For 13 crystals of space group R-3m, the formation energy and minimum optical phonon frequency were calculated with PBE, using the unnamed plane-wave code. The results are given in the following table.

```
crystal     formation energy (eV/atom)  min. optical phonon at Γ (cm⁻¹)
Fe5Ni                           0.5595                             72.1
Si2B13                          0.2562                           -234.3
AlCu                           -0.1228                            165.4
CuAg3I4                        -0.1998                            -39.1
Hf2W2C3                        -0.2514                             47.6
Al2Ni3Cu3                      -0.2852                             97.2
CuAg3Br4                       -0.3119                            -36.4
CuAg3Cl4                       -0.3899                            -65.4
Sn2SeS                         -0.4228                            -47.9
Ba4CdHgSn2                     -0.6029                             31.3
Y3InN4                         -1.1940                             80.6
Zr2Hf3N5                       -1.6894                             83.2
Mg3ZnO4                        -2.3310                            113.8
```

- The minimum optical phonon frequency does not follow the formation energy in any evident way here.
- The minimum optical phonon frequency ranges from -234.3 cm⁻¹ for Si2B13 to 165.4 cm⁻¹ for AlCu.
- The minimum optical phonon frequency follows no single direction in the series CuAg3Cl4 -65.4 cm⁻¹, CuAg3Br4 -36.4 cm⁻¹, CuAg3I4 -39.1 cm⁻¹, in which one element descends its group.

Negative entries in the phonon frequency table are to be read as imaginary frequencies, and each one shows that the structure, as given, is not stable.